The table below lists the density, Fermi velocity, volume per atom and density of states near the Fermi level of 8 crystals that contain platinum, calculated with LDA in Quantum ESPRESSO 7.5.

| crystal | structure | density (g/cm³) | mean Fermi velocity (×10⁵ m/s) | volume per atom (Å³) | DOS within 0.2 eV of the Fermi level (states/eV per atom) |
|---|---|---|---|---|---|
| LiPt3 | Cu3Au type | 17.96 | 5.275 | 13.691 | 0.57 |
| PtRu3 | P-6m2 | 15.30 | 5.121 | 13.523 | 0.81 |
| In2Pt | antifluorite | 11.26 | 11.619 | 20.881 | 0.37 |
| Ga2Pt | antifluorite | 11.00 | 10.623 | 16.826 | 0.38 |
| LiCdPtSn | F-43m | 10.83 | 10.155 | 16.597 | 0.25 |
| NbPtSi | half-Heusler | 10.15 | 2.341 | 17.237 | 1.30 |
| Li2PtSb | F-43m | 9.15 | 8.446 | 15.007 | 0.29 |
| Al2Pt | antifluorite | 8.26 | 10.120 | 16.685 | 0.39 |

As a rule, though not without exceptions, a higher density of states near the Fermi level goes together with a lower Fermi velocity in this table. One departure from the trend: In2Pt has a higher density of states near the Fermi level than LiCdPtSn (0.37 states/eV per atom versus 0.25 states/eV per atom), while its Fermi velocity is higher (11.619 ×10⁵ m/s versus 10.155 ×10⁵ m/s).

The Fermi velocity ranges from 2.341 ×10⁵ m/s for NbPtSi to 11.619 ×10⁵ m/s for In2Pt. Along Al2Pt 10.120 ×10⁵ m/s, Ga2Pt 10.623 ×10⁵ m/s, In2Pt 11.619 ×10⁵ m/s, where a single element moves down its group, each step gives a larger Fermi velocity.